Computed values of the maximum gap near the Fermi level and maximum atomic spin moment are given for 13 point defects in crystals that contain cadmium. We used LDA within CP2K 2026.2. Before computing these properties, we relaxed each structure with r2SCAN.

| crystal | crystal structure | defect | max. gap near the Fermi level (eV) | max. spin moment of an atom (μB) |
|---|---|---|---|---|
| MgZnCdO3 | Cm | 25% Ag | 0.26 | 0.31 |
| MnCd3Te4 | Pmm2 | Sb-doped, cell of 32 atoms | 0.50 | 4.62 |
| CdS2 | Pa-3 | Br-doped, cell of 24 atoms | 0.61 | 0.63 |
| CdTe | wurtzite | Cd-on-Te antisite, cell of 36 atoms | 0.70 | 0.00 |
| MgCdSeS | Pmm2 | As-doped, cell of 32 atoms | 0.74 | 0.64 |
| CdSe | wurtzite | 25% Ti | 0.75 | 1.96 |
| Ga2CdSe4 | I-4 | Ge-doped, cell of 35 atoms | 0.94 | 0.17 |
| Zn4CdTe4Se | Imm2 | Sb-doped, cell of 50 atoms | 0.95 | 0.62 |
| Mg2CdSe2S | Cmc2_1 | 25% As | 0.98 | 0.66 |
| MgCdS2 | P3m1 | As-doped, cell of 36 atoms | 1.07 | 0.52 |
| Mg2Zn2CdO5 | Cm | Zn vacancy (site 1 of 2), cell of 29 atoms | 1.19 | 0.39 |
| Ga2CdO4 | spinel | Cd vacancy, cell of 27 atoms | 1.37 | 0.50 |
| CdH2O2 | – | N-doped, sheet, cell of 35 atoms | 1.76 | 0.68 |

We find no clear trend between the maximum gap near the Fermi level and the maximum atomic spin moment. At 4.62 μB, Sb-doped MnCd3Te4 shows the largest maximum atomic spin moment of the set. The Cd-on-Te antisite in CdTe shows the smallest, with 0.00 μB.